We ran rev-vdW-DF2 calculations in VASP for 9 crystals of space group P-6m2 and report their densities of states near the Fermi level in the following table. The relaxation of the structures was carried out with PBEsol, before the calculations reported here. Unlike the other columns, the mean atomic mass is simply worked out from the formula.

| crystal | mean atomic mass (u) | DOS within 0.2 eV of the Fermi level (states/eV per atom) |
|---|---|---|
| Co2GeP | 55.4 | 0.582 |
| FeCo2 | 57.9 | 1.576 |
| Cu3AsP | 59.3 | 0.759 |
| Li3Ga2Ag3 | 60.5 | 0.347 |
| Fe2AsBr | 66.6 | 0.920 |
| Cu3SbP | 68.7 | 0.602 |
| Ga2Cu3Ag3 | 81.7 | 0.303 |
| Cu3BiP | 86.1 | 0.518 |
| Ir9Mo | 182.6 | 1.071 |

For these crystals, knowing the density of states near the Fermi level tells you little about the mean atomic mass. The highest density of states near the Fermi level belongs to FeCo2, at 1.576 states/eV per atom. The lowest belongs to Ga2Cu3Ag3, at 0.303 states/eV per atom.